The table covers 15 nitrogen vacancies. For each one it lists the defect formation energy and density of states near the Fermi level, as calculated in SIESTA 5.4.2 with PBEsol.

| crystal | crystal structure | defect | defect formation energy (eV) | DOS within 0.4 eV of the Fermi level (states/eV per atom) |
|---|---|---|---|---|
| V2N | P-31m | N vacancy (site 2 of 2), cell of 26 atoms | 4.246 | 0.69 |
| Ti2NbMoN4 | P3m1 | N vacancy (next to 3 Nb and 3 Ti), cell of 31 atoms | 4.141 | 0.53 |
| Ta2W2CN | P2/m | N vacancy, cell of 23 atoms | 2.777 | 0.49 |
| TiMoN2 | P3m1 | N vacancy (site 1 of 4), cell of 31 atoms | 4.205 | 0.48 |
| TaNbN | P3m1 | N vacancy, cell of 26 atoms | 3.522 | 0.48 |
| TiVCN | R3m | N vacancy, cell of 27 atoms | 2.356 | 0.44 |
| ZrTi2N3 | P-3m1 | N vacancy (next to 6 Ti), cell of 23 atoms | 3.430 | 0.41 |
| Ta2Mo2CN3 | P3m1 | N vacancy (site 1 of 3), cell of 31 atoms | 3.230 | 0.41 |
| Zr5HfN6 | P2/m | N vacancy (site 2 of 4), cell of 23 atoms | 3.953 | 0.32 |
| Ti5C2N3 | C2/m | N vacancy (site 2 of 2), cell of 29 atoms | 3.253 | 0.31 |
| HfN | rock salt | N vacancy, cell of 31 atoms | −0.394 | 0.31 |
| Zr3CN2 | P-3m1 | N vacancy, cell of 23 atoms | 3.938 | 0.30 |
| NbN | WC type | N vacancy, cell of 35 atoms | 5.268 | 0.23 |
| AlGa4PN4 | R3m | N vacancy (site 2 of 4), cell of 29 atoms | 3.770 | 0.16 |
| Al2Ga2AsN3 | Pm | N vacancy (site 1 of 3), cell of 31 atoms | 3.071 | 0.12 |

If you look for a link between defect formation energy and density of states near the Fermi level in these data, you will not find a clear one. The density of states near the Fermi level runs from 0.12 states/eV per atom for the N vacancy in Al2Ga2AsN3 up to 0.69 states/eV per atom for the N vacancy in V2N.

For the defects, two conventions apply: they are neutral, and their energies are for exchange of atoms with the pure elements.